## Calculated effective hole mass and minimum direct gap of crystals that contain copper

The table below lists the effective hole mass and minimum direct gap of 10 crystals that contain copper, as calculated with PBE in FLEUR MaX-R8.1. The structures on which these results rest had been relaxed with PBEsol beforehand. It should be kept in mind that the mean atomic mass follows from the formula alone and is not a computed result.

\begin{tabular}{lrrrr}
\hline
crystal & structure & hole mass (mₑ) & mean atomic mass (u) & minimum direct gap (eV) \\
\hline
NaCdCuTe2 & P-4m2 & 0.2 & 90.8 & 0.36 \\
KTiCuN2 & P-4m2 & 1.5 & 35.7 & 1.32 \\
Li2CuCl3 & P-3m1 & 2.6 & 30.6 & 2.58 \\
CuSbS2 & P3m1 & 0.4 & 62.4 & 0.38 \\
CsTiCuN2 & P-4m2 & 1.3 & 54.5 & 1.03 \\
CuAgBr2 & P3m1 & 0.5 & 82.8 & 0.45 \\
Cu3AgO2 & R-3m & 0.5 & 55.1 & 0.82 \\
AlInCu2O4 & P2/m & 1.1 & 41.6 & 1.19 \\
NaMgCuTe2 & P-4m2 & 0.4 & 73.2 & 1.08 \\
K2CuAsCl6 & Fm-3m & 0.4 & 42.9 & 1.65 \\
\hline
\end{tabular}

The effective hole mass is largest for Li2CuCl3, which reaches 2.6 mₑ, and smallest for NaCdCuTe2, which has 0.2 mₑ. In most cases, the crystals whose effective hole mass is larger are those whose mean atomic mass is lower. The tendency does not hold in every case. Compare CuAgBr2 and K2CuAsCl6: the former has the larger effective hole mass (0.5 mₑ against 0.4 mₑ), but its mean atomic mass is higher (82.8 u against 42.9 u).